We calculated the mean nearest-neighbour distance, formation energy and effective electron mass of 9 crystals that contain boron with PBE, using SIESTA, and collect the results here. The column with the mean atomic mass needs no calculation, since it follows from the formula.

| crystal | structure | mean nearest-neighbour distance (Å) | formation energy (eV/atom) | electron mass (mₑ) | mean atomic mass (u) |
|---|---|---|---|---|---|
| B2PN | P3m1 | 1.70 | −0.364 | 0.426 | 16.65 |
| B3P2N | Cmc2_1 | 1.72 | −0.498 | 0.374 | 18.06 |
| ScGa2B3N6 | P3m1 | 1.71 | −0.682 | 1.496 | 25.07 |
| K2ZrB2O6 | R-3m | 1.72 | −2.677 | 1.078 | 26.09 |
| YGa2B3N6 | P3m1 | 1.73 | −0.525 | 1.972 | 28.74 |
| CsRbNa4B2O6 | Pmm2 | 1.90 | −2.087 | 0.440 | 30.57 |
| GaBP2 | P-4m2 | 2.16 | −0.227 | 0.376 | 35.62 |
| GaB3As4 | P-43m | 2.19 | 0.067 | 0.252 | 50.23 |
| Al2GaBAs4 | P-42m | 2.30 | −0.229 | 0.219 | 54.27 |

The effective electron mass and the formation energy tend to move in opposite directions, so a larger effective electron mass usually comes with a lower formation energy. One exception is YGa2B3N6, with an effective electron mass of 1.972 mₑ and a formation energy of −0.525 eV/atom, compared with K2ZrB2O6, with an effective electron mass of 1.078 mₑ and a formation energy of −2.677 eV/atom. Its effective electron mass is larger, but its formation energy is higher.